This report covers 10 crystals with the bcc structure. Their density of states near the Fermi level and mean nearest-neighbour distance were obtained from rSCAN calculations carried out in VASP and are given in the following table.

```
crystal  DOS within 0.2 eV of the Fermi level (states/eV per atom)  mean nearest-neighbour distance (Å)
Na                                                            0.45                               3.6802
Bi                                                            0.64                               3.4351
Sb                                                            0.59                               3.2692
In                                                            0.44                               3.2526
Zr                                                            1.75                               3.0942
Li                                                            0.44                               3.0163
Ti                                                            2.20                               2.8104
W                                                             0.40                               2.7334
Mo                                                            0.57                               2.7277
Fe                                                            0.76                               2.4733
```

Of the crystals in the table, Na has the largest mean nearest-neighbour distance, at 3.6802 Å, and Fe the smallest, at 2.4733 Å. A comparison of density of states near the Fermi level and mean nearest-neighbour distance across the table reveals no clear trend.